Listed below are the volume per atom and density of 10 crystals of space group P6_3/mmc that contain silicon. None of the values is taken from experiment: each was calculated with MACE-MPA-0, with MACE 0.3.16 used for the runs.

| crystal | volume per atom (Å³) | density (g/cm³) |
|---|---|---|
| MgHfSi | 17.5 | 7.28 |
| CoSiGe | 14.6 | 6.06 |
| CoIrSi | 12.2 | 12.65 |
| Ir2Si | 13.8 | 16.55 |
| Si2Ge | 16.5 | 4.32 |
| Li9Si4 | 15.2 | 1.47 |
| CrSi | 17.3 | 3.85 |
| Mn3W2Si | 12.4 | 12.49 |
| HfMnSi | 15.4 | 9.39 |
| HfBeSi | 13.9 | 8.59 |

- On the whole, a larger volume per atom is accompanied by a lower density, though some exceptions occur.
- If MgHfSi is compared with Li9Si4, the tendency is seen to be reversed. The volume per atom of MgHfSi (17.5 Å³) is larger than that of Li9Si4 (15.2 Å³), whereas its density (7.28 g/cm³) is higher than that of Li9Si4 (1.47 g/cm³).
- The atoms of MgHfSi take up more room than those of Li9Si4, yet MgHfSi has the higher density. The reason is that its atoms are heavier on average (77 u against 13 u), and density is the mean atomic mass divided by the volume per atom.
- At one end of the range lies MgHfSi, whose volume per atom of 17.5 Å³ is the largest in the table. At the other end lies CoIrSi, with 12.2 Å³.